## Table of formation energy, Debye temperature, elastic constant C12 and elastic constant C13 for crystals of four elements

Calculated values of formation energy, Debye temperature, elastic constant C12 and elastic constant C13 are given for 11 crystals of four elements. All calculations were carried out in UPET at the PET-OMAD-S level.

| crystal | formation energy (eV/atom) | elastic Debye temperature (K) | C12 (GPa) | C13 (GPa) |
|---|---|---|---|---|
| Mg2Zn3Te3Se2 (R3m) | -0.679 | 215.1 | 34 | 30 |
| Ti2WCN2 (P3m1) | -1.166 | 616.9 | 151 | 209 |
| HfTi2C2N (P-3m1) | -1.295 | 695.3 | 129 | 141 |
| Zr2Si4Ge3C3 (P3m1) | 0.072 | 324.9 | 71 | 97 |
| MgPb2SeS2 (P-3m1) | -0.803 | 243.0 | 36 | 44 |
| TaNb2MoC2 (P3m1) | -0.484 | 400.4 | 115 | 141 |
| YSc2In2N5 (R3m) | -1.117 | 568.0 | 111 | 90 |
| GaCu2BS4 (I-4) | -0.514 | 427.1 | 80 | 80 |
| GeSnTeS (R3m) | -0.260 | 228.3 | 26 | 30 |
| Ti2NbW3N6 (P3m1) | -0.975 | 635.6 | 197 | 207 |
| KLiZnTe2 (I-4m2) | -0.831 | 171.9 | 7 | 12 |

The lowest Debye temperature was calculated for KLiZnTe2, 171.9 K, whereas HfTi2C2N reaches the highest Debye temperature in the set, 695.3 K. A broad positive relation between Debye temperature and elastic constant C12 is observed: a higher Debye temperature mostly goes with a higher elastic constant C12. A counterexample is HfTi2C2N, whose Debye temperature (695.3 K) is higher than that of Ti2WCN2 (616.9 K) but whose elastic constant C12 (129 GPa) is lower than the value for Ti2WCN2 (151 GPa). Averaged over the 4 crystals that contain nitrogen, the Debye temperature is 629.0 K. For the remaining crystals the mean is 287.2 K.